Below are 18 crystals that contain arsenic. Their maximum lasting d-shell moment and quasiparticle mass enhancement were calculated with PBEsol+DMFT. The program was w2dynamics 1.1.5 on the bands of Quantum ESPRESSO 7.5. These calculations start from structures relaxed with r2SCAN. DMFT describes the paramagnet at 600 K. The mean atomic mass comes from the formula alone. No calculation was needed for it.

```
crystal,structure,max. lasting moment of a d shell (μB),mass enhancement,mean atomic mass (u)
SrTaNiAs2,I-4m2,0.082,1.11,95
Mo6As5P,P-62m,0.076,1.11,82
NbMoAs4,P2/c,0.120,1.10,81
NbMoAs4,P2/m,0.136,1.08,81
Sr2NiCuAs2,P-6m2,0.209,1.55,75
Mo3AsP2,P-62c,0.081,1.10,71
Mo2AsN,Pmm2,0.165,1.15,70
SrTiNiAs2,I-4m2,0.090,1.32,69
Fe3As,P6_3/mmc,1.829,4.97,61
Fe3As,Cu3Au type,1.907,5.34,61
Fe3As,Pm-3n,1.842,4.41,61
Ni5SiAs,P4/mmm,0.058,1.33,57
AlNi5As,P4/mmm,0.018,1.34,56
Nb2V2Si4As3P,I4mm,0.127,1.11,55
Ti2V2Si4As3P,I4mm,0.134,1.14,47
CuAsN2,P1,0.028,1.01,42
CuAsN2,C2,0.008,1.00,42
NiAsO4,I4_1md,0.844,3.37,33
```

The maximum lasting d-shell moment ranges from 0.008 μB for CuAsN2 (C2) to 1.907 μB for Fe3As (Cu3Au type). The maximum lasting d-shell moment and the quasiparticle mass enhancement tend to rise together. There may be exceptions. An exception is NbMoAs4 (P2/m). Its maximum lasting d-shell moment of 0.136 μB is larger than the 0.018 μB of AlNi5As. Its quasiparticle mass enhancement of 1.08 is smaller than the 1.34 of AlNi5As. NbMoAs4 (P2/c) and Ni5SiAs are another exception. NbMoAs4 (P2/c) has the larger maximum lasting d-shell moment, with 0.120 μB against 0.058 μB. Yet its quasiparticle mass enhancement of 1.10 is smaller than that of Ni5SiAs, which is 1.33. Take the 3 crystals that contain iron. Their maximum lasting d-shell moments average 1.859 μB. The remaining crystals average 0.145 μB.